**Fermi velocity, volume per atom and formation energy of crystals that contain carbon, computed values**

For 6 crystals that contain carbon, the Fermi velocity, volume per atom and formation energy given here were obtained from r2SCAN+D3(BJ) calculations carried out with VASP.

| crystal | structure | mean Fermi velocity (×10⁵ m/s) | volume per atom (Å³) | formation energy (eV/atom) |
|---|---|---|---|---|
| GeC | NiAs type | 6.801 | 10.4 | 1.338 |
| Si2GeC | P3m1 | 4.953 | 15.0 | 0.333 |
| GeC | rock salt | 7.109 | 10.1 | 1.200 |
| SiC | WC type | 11.439 | 8.9 | 1.072 |
| Ba2C | R-3m | 1.599 | 35.8 | 0.444 |
| GeC | WC type | 10.446 | 11.0 | 1.621 |

The volume per atom and the Fermi velocity tend to move in opposite directions: where the volume per atom is larger, the Fermi velocity is mostly lower. This is not without exceptions. GeC (WC type), whose volume per atom of 11.0 Å³ is larger than that of GeC (NiAs type) (10.4 Å³), has a Fermi velocity of 10.446 ×10⁵ m/s, which is higher than the 6.801 ×10⁵ m/s of GeC (NiAs type). Among the entries, Ba2C has the largest volume per atom at 35.8 Å³, while SiC has the smallest, at 8.9 Å³.